**Calculated basal-plane product of resistivity and mean free path, density and mean nearest-neighbour distance of crystals that contain cobalt**

Calculations with PBE in VASP 6.6.1 gave the basal-plane product of resistivity and mean free path, density and mean nearest-neighbour distance of the 20 crystals that contain cobalt in this table. The formula alone fixes the mean atomic mass, so it is not a result of the calculations.

```
crystal            basal-plane product of resistivity and mean free path (×10⁻¹⁶ Ω m²)  mean atomic mass (u)  density (g/cm³)  mean nearest-neighbour distance (Å)
FeCoPt2 (I-4m2)                                                                 10.167                 126.2           15.249                                 2.68
CoMo (R-3m)                                                                      4.146                  77.4            9.647                                 2.65
CoPd (WC type)                                                                   6.723                  82.7           10.278                                 2.64
TaCo2Ag (P4/mmm)                                                                35.072                 101.7           12.367                                 2.63
TaCoPtRu (P4mm)                                                                  8.860                 134.0           15.271                                 2.62
CoCuAgIr (P3m1)                                                                  6.887                 105.6           12.504                                 2.59
Co2NiAg (P4/mmm)                                                                 7.353                  71.1            9.359                                 2.57
TaAlCoRh (P4mm)                                                                  9.162                  92.4           11.109                                 2.56
CoNiRu2 (P-6m2)                                                                  5.287                  79.9           10.692                                 2.54
Co2AgIr (P3m1)                                                                   6.956                 104.5           12.674                                 2.53
AlCo2Ir (P4/mmm)                                                                 7.217                  84.3           11.404                                 2.50
Al3Co2Rh (P4/mmm)                                                               15.249                  50.3            6.804                                 2.50
Al3Co2Rh (P-3m1)                                                                17.242                  50.3            6.789                                 2.48
Al3CoNi2 (P-3m1)                                                                 8.290                  42.9            5.953                                 2.48
FeCo2Ni (P4mm)                                                                   6.230                  58.1            8.683                                 2.48
Co3Cu (R-3m)                                                                     5.774                  60.1            8.957                                 2.47
AlCo (WC type)                                                                  11.156                  43.0            5.802                                 2.47
Co2Cu (CdI2 type)                                                                6.990                  60.5            8.923                                 2.45
ZrCoRuSi2 (I-4m2)                                                               17.032                  61.5            6.955                                 2.45
Co3B (P-3m1)                                                                     5.652                  46.9            8.145                                 2.13
```

Of these, TaCo2Ag has the largest basal-plane product of resistivity and mean free path (35.072 ×10⁻¹⁶ Ω m²) and CoMo the smallest basal-plane product of resistivity and mean free path (4.146 ×10⁻¹⁶ Ω m²). The density gives no clear guide to the basal-plane product of resistivity and mean free path here.